**Calculated effective electron mass and minimum direct gap for crystals that contain potassium**

This table records the calculated effective electron mass and minimum direct gap for 8 crystals that contain potassium. All calculations were done with PBEsol in SIESTA.

| crystal | electron mass (mₑ) | minimum direct gap (eV) |
|---|---|---|
| K2NaGaAs2 (Ibam) | 0.12 | 0.927 |
| KAu3Se2 (P-3m1) | 0.24 | 1.608 |
| K4AgAuBiSb (Cm) | 0.35 | 1.186 |
| KLiSnN2 (P-4m2) | 0.19 | 0.666 |
| KICl2 (R-3m) | 1.09 | 2.146 |
| CsKBr2 (P-3m1) | 0.37 | 4.404 |
| K2WO4 (C2/m) | 0.58 | 4.848 |
| KLaS2 (R-3m) | 0.61 | 2.682 |

In this set, the minimum direct gap was largest for K2WO4, with 4.848 eV, and smallest for KLiSnN2, with 0.666 eV. Crystals with a larger minimum direct gap mostly had a larger effective electron mass as well. CsKBr2 did not follow this tendency. Its minimum direct gap was larger than that of KICl2 (4.404 eV against 2.146 eV), yet its effective electron mass was smaller, at 0.37 mₑ against 1.09 mₑ. The results did not tell us which of these crystals can actually be made, and some of them have so far existed only on paper.